Consider the following 8 crystals of space group F-43m. Their band gap, volume per atom and density were calculated using VASP at the SCAN level, and the results are given in the table.

```
crystal     band gap (eV)  volume per atom (Å³)  density (g/cm³)
InAu4Sb               0.0                  20.1            14.12
Li2InAg               0.0                  17.1             5.75
HfTiAl4               0.0                  16.3             5.66
ScHfIr4               0.0                  15.9            17.27
CsKB6H6               4.9                  14.1             2.05
LaTiAlPbO6            3.0                  11.4             7.51
LaTiAlSnO6            2.3                  11.4             6.27
LaTiAlGeO6            2.8                  11.1             5.74
```

As a general tendency, where the volume per atom is larger, the band gap is smaller. Compare CsKB6H6 with LaTiAlGeO6. The volume per atom of CsKB6H6 is larger (14.1 Å³ against 11.1 Å³), while its band gap is larger (4.9 eV against 2.8 eV). Taking the 3 crystals that contain lanthanum on their own, we find a mean volume per atom of 11.3 Å³. For the remainder the mean is 16.7 Å³. Of all the crystals listed, InAu4Sb has the largest volume per atom (20.1 Å³) and LaTiAlGeO6 the smallest (11.1 Å³).